The maximum zone-centre phonon frequency without LO shift and Young's modulus of 10 crystals of space group C2/m were calculated with MACE-MPA-0+D3(BJ). The program was MACE. The results are in the table. The mean atomic mass is not a calculated result. It follows from the formula.

```
crystal	max. phonon at Γ, no LO shift (cm⁻¹)	Young's modulus (GPa)	mean atomic mass (u)
Y2Sc2AlN5	621	303	36.47
LaLuO3	556	113	72.38
GaAgCl4	288	21	53.23
ZrHf2TiS8	339	66	62.71
YSc2N3	631	352	36.81
BiSbTe2Se	174	46	132.98
ZrHf4S10	331	64	75.05
Bi4AsTe4Cl	145	40	145.67
NaSc2AgO4	515	118	35.60
YTaO4	821	106	55.64
```

- The maximum zone-centre phonon frequency without LO shift ranges from 145 cm⁻¹ for Bi4AsTe4Cl to 821 cm⁻¹ for YTaO4.
- As a rule, the maximum zone-centre phonon frequency without LO shift is higher in the crystals whose Young's modulus is higher. The rule is not strict.
- Y2Sc2AlN5 has a higher Young's modulus than YTaO4 (303 GPa against 106 GPa). Yet its maximum zone-centre phonon frequency without LO shift is lower: 621 cm⁻¹ against 821 cm⁻¹.
- Now group the crystals. Those that contain yttrium number 3. Their maximum zone-centre phonon frequency without LO shift averages 691 cm⁻¹, against 335 cm⁻¹ for the others.